# Computed minimum optical phonon frequency, maximum zone-centre phonon frequency without LO shift, band gap and density for a set of crystals that contain selenium

Using GPAW with PBE, we calculated the minimum optical phonon frequency, maximum zone-centre phonon frequency without LO shift, band gap and density of 11 crystals that contain selenium. The table summarizes the values.

| crystal | min. optical phonon at Γ (cm⁻¹) | max. phonon at Γ, no LO shift (cm⁻¹) | band gap (eV) | density (g/cm³) |
|---|---|---|---|---|
| SrMgSe2 (R-3m) | 108.5 | 244.9 | 2.180 | 4.34 |
| Zn2SeS (P-4m2) | 78.4 | 272.6 | 1.500 | 4.60 |
| Cd2TeSe (P-4m2) | 38.5 | 154.8 | 0.422 | 5.49 |
| CdPbSe2 (P-4m2) | 33.5 | 149.1 | 0.743 | 5.67 |
| ZnPbTeSe (P3m1) | 24.8 | 177.9 | 0.651 | 5.75 |
| In2HgSe4 (I-4) | 43.7 | 202.5 | 0.648 | 5.83 |
| CuSbTeSe (P3m1) | 13.0 | 178.0 | 0.000 | 6.26 |
| TaNbSe8 (P422) | 88.9 | 252.4 | 0.000 | 6.48 |
| GePb3Se4 (P4/mmm) | −118.8 | 152.1 | 0.179 | 7.41 |
| Pb3TeSeS (Imm2) | −66.0 | 166.5 | 0.357 | 7.75 |
| Pd2TeSe (P-6m2) | 75.2 | 173.9 | 0.000 | 8.54 |

Splitting the table by whether the crystals contain tellurium gives 5 crystals with a mean band gap of 0.286 eV, and a mean of 0.875 eV for the rest. In most cases, a larger band gap goes together with a lower density. One exception: Pb3TeSeS has a larger band gap than CuSbTeSe (0.357 eV against 0.000 eV), while the density of Pb3TeSeS is higher (7.75 g/cm³ against 6.26 g/cm³). Measured band gaps are usually larger than those calculated with PBE. For reading the phonon table: a negative frequency is an imaginary one, and its presence means that this form of the structure is not stable.